Mean nearest-neighbour distance, Poisson's ratio and Debye temperature for crystals of space group P4/mmm, as calculated

The table below lists the mean nearest-neighbour distance, Poisson's ratio and Debye temperature of 17 crystals of space group P4/mmm, all calculated with SevenNet-l3i5 in SevenNet.

\begin{tabular}{lrrr}
\hline
crystal & mean nearest-neighbour distance (Å) & Poisson's ratio & elastic Debye temperature (K) \\
\hline
In2Pd & 2.853 & 0.432 & 124.8 \\
Cs2HgPBr6 & 2.933 & 0.299 & 158.5 \\
Pt2SeS & 2.592 & 0.397 & 208.3 \\
HfNbNi2 & 2.681 & 0.423 & 221.7 \\
YCd4SbO4 & 2.358 & 0.361 & 229.9 \\
Cd3BN3 & 1.917 & 0.377 & 268.9 \\
MnFePt6 & 2.747 & 0.327 & 296.3 \\
NiPtRu2 & 2.661 & 0.364 & 313.3 \\
V3Mo & 2.637 & 0.393 & 339.6 \\
BaSrPb2O6 & 2.332 & 0.276 & 358.1 \\
MnFe6Co & 2.457 & 0.293 & 401.9 \\
Al2CoRh & 2.522 & 0.336 & 456.7 \\
RbKMg2F6 & 2.207 & 0.236 & 475.8 \\
HfNbCN & 2.256 & 0.295 & 524.4 \\
HfTiCN & 2.207 & 0.244 & 619.8 \\
YScN2 & 2.365 & 0.228 & 668.6 \\
NaYSi2O6 & 1.928 & 0.262 & 799.7 \\
\hline
\end{tabular}

Of all the crystals in the table, Cs2HgPBr6 has the largest mean nearest-neighbour distance, 2.933 Å, and Cd3BN3 the smallest, 1.917 Å. In most of the table, the Debye temperature falls as the mean nearest-neighbour distance rises, so that a larger mean nearest-neighbour distance tends to come with a lower Debye temperature. YScN2 and Cd3BN3 go against this. Although YScN2 has the larger mean nearest-neighbour distance of the two (2.365 Å and 1.917 Å), its Debye temperature of 668.6 K is higher than the 268.9 K of Cd3BN3. MnFePt6 and Pt2SeS also go against the tendency. Although MnFePt6 has the larger mean nearest-neighbour distance (2.747 Å compared with 2.592 Å), its Debye temperature (296.3 K) is higher than that of Pt2SeS (208.3 K). With mean nearest-neighbour distances of 2.358 Å and 2.365 Å, YCd4SbO4 and YScN2 are almost alike in this respect, yet the Debye temperature is 229.9 K for the one and 668.6 K for the other.